**Minimum optical phonon frequency, density and maximum zone-centre phonon frequency without LO shift calculated for crystals that contain tin**

For 11 crystals that contain tin, the minimum optical phonon frequency, density and maximum zone-centre phonon frequency without LO shift were obtained from PBEsol calculations in VASP and are collected in the following table.

\begin{tabular}{lrrrr}
\hline
crystal & structure & min. optical phonon at Γ (cm⁻¹) & density (g/cm³) & max. phonon at Γ, no LO shift (cm⁻¹) \\
\hline
In2Sn & antifluorite & 90.53 & 6.4 & 106.00 \\
SnSb3 & R-3m & 32.52 & 6.9 & 130.83 \\
SrSn3 & Cu3Au type & -34.97 & 6.7 & 151.98 \\
NiAg5Sn2 & Pmmn & 36.70 & 10.1 & 179.25 \\
BaSnS2 & R-3m & 40.47 & 4.7 & 230.76 \\
Si3Ge4Sn & P-43m & 68.05 & 4.5 & 384.90 \\
Si5Sn2Pb & P-42m & 51.11 & 4.8 & 421.19 \\
Si6GeSn & R3m & 80.55 & 3.4 & 472.93 \\
Si9Sn & Imm2 & 70.19 & 2.9 & 498.35 \\
NaSn2BiO6 & P4/mmm & -147.53 & 7.1 & 758.07 \\
TiSi2SnO8 & Pmmm & 17.24 & 5.0 & 895.38 \\
\hline
\end{tabular}

The lowest density is obtained for Si9Sn, with 2.9 g/cm³, and the highest for NiAg5Sn2, with 10.1 g/cm³. A tendency for the minimum optical phonon frequency to be lower in crystals whose density is higher can be seen in the table. A deviation is observed for In2Sn compared with BaSnS2. Its density is higher (6.4 g/cm³ against 4.7 g/cm³), but its minimum optical phonon frequency (90.53 cm⁻¹) is higher than that of BaSnS2 (40.47 cm⁻¹). Negative entries in the phonon frequency table are to be read as imaginary frequencies. Where they occur, the structure is not stable in this form.